# Work function and density of states near the Fermi level of films that contain rhodium

The table lists work function and density of states near the Fermi level for 8 films that contain rhodium, calculated with PBE in CP2K. The structures used here were relaxed with PBEsol in advance.

```
crystal	crystal structure	film	work function (eV)	DOS within 0.2 eV of the Fermi level (states/eV per atom)
Li2GaRh(110)	F-43m	8.4 Å	3.643	0.430
RhGe(001)	Pnma	9.7 Å	4.446	0.531
Rh5Ru(100)	C2/m	22.7 Å	4.772	1.141
NiRhAs(100)	P4/nmm	7.1 Å	4.802	0.610
AlNiCuRh(110)	Pmm2	8.6 Å	4.885	0.868
RhIr3(100)	I4/mmm	7.6 Å	5.545	1.560
RhWS2O2(010)	Cmmm	4.0 Å	5.935	1.462
RhO2(100)	rutile	4.5 Å	6.319	1.062
```

Of all entries, RhIr3(100) has the highest density of states near the Fermi level and Li2GaRh(110) the lowest density of states near the Fermi level, at 1.560 states/eV per atom and 0.430 states/eV per atom. Density of states near the Fermi level and work function tend to rise together.

Rh5Ru(100) is an exception: its density of states near the Fermi level is higher than that of AlNiCuRh(110) (1.141 states/eV per atom against 0.868 states/eV per atom), yet its work function is smaller (4.772 eV against 4.885 eV). Likewise, RhIr3(100) has a higher density of states near the Fermi level than RhO2(100) (1.560 states/eV per atom against 1.062 states/eV per atom), and its work function (5.545 eV) is nonetheless smaller than that of RhO2(100) (6.319 eV).